## Lattice parameter c, Poisson's ratio, elastic constant C11 and maximum zone-centre phonon frequency without LO shift of crystals with the rutile structure, calculated values

The following table holds 10 crystals with the rutile structure together with their lattice parameter c, Poisson's ratio, elastic constant C11 and maximum zone-centre phonon frequency without LO shift, all calculated by me with MACE-MPA-0 in MACE.

| crystal | c (Å) | Poisson's ratio | C11 (GPa) | max. phonon at Γ, no LO shift (cm⁻¹) |
|---|---|---|---|---|
| SnO2 | 3.23 | 0.2905 | 219 | 706 |
| HfO2 | 3.22 | 0.2894 | 265 | 749 |
| IrO2 | 3.20 | 0.3564 | 288 | 661 |
| RuO2 | 3.11 | 0.3579 | 261 | 572 |
| VO2 | 3.02 | 0.3214 | 273 | 704 |
| Ti2N | 3.02 | 0.2665 | 304 | 565 |
| TiO2 | 2.97 | 0.2778 | 248 | 761 |
| NbO2 | 2.95 | 0.3572 | 299 | 534 |
| GeO2 | 2.91 | 0.2377 | 275 | 775 |
| SiO2 | 2.70 | 0.2098 | 410 | 924 |

In this table RuO2 has the highest Poisson's ratio, 0.3579, and SiO2 the lowest, 0.2098. Crystals with a higher Poisson's ratio mostly have a lower maximum zone-centre phonon frequency without LO shift. The tendency does not hold for SnO2 and Ti2N: although the Poisson's ratio of SnO2 (0.2905) is higher than that of Ti2N (0.2665), the maximum zone-centre phonon frequency without LO shift of SnO2 (706 cm⁻¹) is higher than that of Ti2N (565 cm⁻¹). I find a steady rise in the Poisson's ratio as one element is replaced by the next heavier one in its group: SiO2 0.2098, GeO2 0.2377, SnO2 0.2905.